The following entries cover 12 crystals that contain tin. Their formation energy and mean nearest-neighbour distance are calculated values, obtained with rSCAN in VASP.

```
crystal	structure	formation energy (eV/atom)	mean nearest-neighbour distance (Å)
CsSnI2Br	P4/mmm	-1.244	3.27
Sn3TeSe2	P-3m1	-0.360	3.04
CsSnI3	cubic perovskite	-1.155	3.39
Ni2CuSn	Heusler	-0.123	2.56
CsSnBr3	cubic perovskite	-1.432	3.16
SnC	zinc blende	0.700	2.18
Ba2TiSnO6	P4mm	-2.993	2.14
ThSn3	Cu3Au type	-0.423	3.35
Si4Ge7Sn5	P3m1	0.128	2.50
ZrSnO4	Pnc2	-2.823	2.03
BaAl2SnO6	P4/mmm	-2.519	2.00
Cd3Ag2Sn	C2/m	0.049	2.99
```

No consistent connection between the formation energy and the mean nearest-neighbour distance can be seen among these crystals. In this table the largest mean nearest-neighbour distance belongs to CsSnI3 (3.39 Å) and the smallest to BaAl2SnO6 (2.00 Å).